Distance to the site's neighbours and change in volume per atom across point defects in crystals that contain platinum

Here are distance to the site's neighbours and change in volume per atom for 19 point defects in crystals that contain platinum. All values come from EAM calculations run in LAMMPS.

```
crystal,crystal structure,defect,mean distance to neighbours (Å),change in volume (%)
Pt,fcc,"Ag-doped, cell of 27 atoms",2.7850,-0.02
AuPt3,Cmmm,16.7% Ag,2.7997,0.06
CuPt,R-3m,25% Ag,2.6768,5.87
CoNiPt,P3m1,11.1% Pd,2.6233,1.60
Au3Pt5,I4/mmm,"Ag-doped, cell of 32 atoms",2.8119,-0.35
FeNi2Pt,Cmmm,25% Pd,2.5824,6.39
AlPt3,Cu3Au type,"Pb-doped, cell of 32 atoms",2.9205,2.84
TiPt3,Cu3Au type,"Co-doped, cell of 32 atoms",2.7522,-0.95
AuPt7,Fm-3m,"Pb-doped, cell of 32 atoms",2.9532,2.95
FePt3,P4/mmm,"Ag-doped, cell of 32 atoms",2.7199,0.15
Ni3Pt,Cmmm,16.7% Cu,2.5371,0.52
Ni4PdPt2,R3m,6.25% Al,2.6469,1.35
Fe2Ni3Pt3,P4mm,8.33% Au,2.6043,2.11
CoNiPt2,Cmmm,25% Fe,2.6231,-0.11
CoPt,P4/mmm,"Al-doped, cell of 32 atoms",2.6799,1.04
Co3Cu3Pt2,P-4m2,12.5% Ag,2.5956,1.16
FeCoPt2,Cmmm,12.5% Ni,2.6253,-0.12
Co2Pt,CdI2 type,25% Cu,2.5790,-3.23
Al2Pt,antifluorite,"Ag-doped, cell of 24 atoms",2.6092,1.46
```

Knowing the change in volume per atom here doesn't tell you much about the distance to the site's neighbours. Of all crystals in the table, Pb-doped AuPt7 has the largest distance to the site's neighbours (2.9532 Å) and Ni3Pt with 16.7% Cu the smallest distance to the site's neighbours (2.5371 Å).